Results for crystals that contain tungsten: band gaps

We calculate band gaps for 8 crystals that contain tungsten with TPSS, running VASP 6.6.1, and list the results below. We take structures that were relaxed beforehand with PBE+D3(BJ), not with the method of these calculations. Unlike the other columns, the mean atomic mass is read off the formula rather than computed.

| crystal | band gap (eV) | mean atomic mass (u) |
|---|---|---|
| WS2 (P6_3/mmc) | 0.887 | 82.65 |
| W3MoS8 (P-6m2) | 0.824 | 75.33 |
| W3MoSe8 (Imm2) | 0.807 | 106.60 |
| WMoSe2S2 (Cm) | 0.774 | 83.64 |
| WMoTe4 (P-6m2) | 0.609 | 131.70 |
| VW2MoS8 (P3m1) | 0.000 | 64.25 |
| HfWSeS3 (P3m1) | 0.000 | 89.58 |
| NbWSeS3 (P3m1) | 0.000 | 75.32 |

Comparing the mean atomic mass with the band gap across the table reveals no clear pattern. A close match in mean atomic mass (75.33 u for W3MoS8, 75.32 u for NbWSeS3) goes with a clear difference in band gap (0.824 eV against 0.000 eV).

These calculations do not show whether all of these crystals can be made, and some exist only on paper.